For 11 sheets that contain oxygen, I calculated the ionisation energy and electron affinity with HSE06 in VASP 6.6.1. The results are in the table below. The crystal structures had been relaxed beforehand with r2SCAN.

```
crystal  ionisation energy (eV)  electron affinity (eV)
GeSnO4                     9.64                    5.00
PtO2                       8.35                    4.96
CrClO                      7.66                    4.26
Tl2O                       5.18                    3.71
Sb2S2O                     5.91                    3.18
GeO                        6.30                    2.98
ZrO2                       8.89                    2.76
PbO                        5.26                    1.74
MgO                        5.99                    1.71
K2O                        2.39                    1.11
Cs2O                       2.36                    1.09
```

The electron affinity is largest for GeSnO4 and smallest for Cs2O, at 5.00 eV and 1.09 eV. There is a general tendency for the electron affinity to be larger where the ionisation energy is higher. An exception can be seen in ZrO2, whose ionisation energy (8.89 eV) is higher than that of Tl2O (5.18 eV), while its electron affinity (2.76 eV) is smaller than that of Tl2O (3.71 eV). The ionisation energy is 5.18 eV for Tl2O and 5.26 eV for PbO, practically the same. The electron affinity, by contrast, is 3.71 eV and 1.74 eV respectively.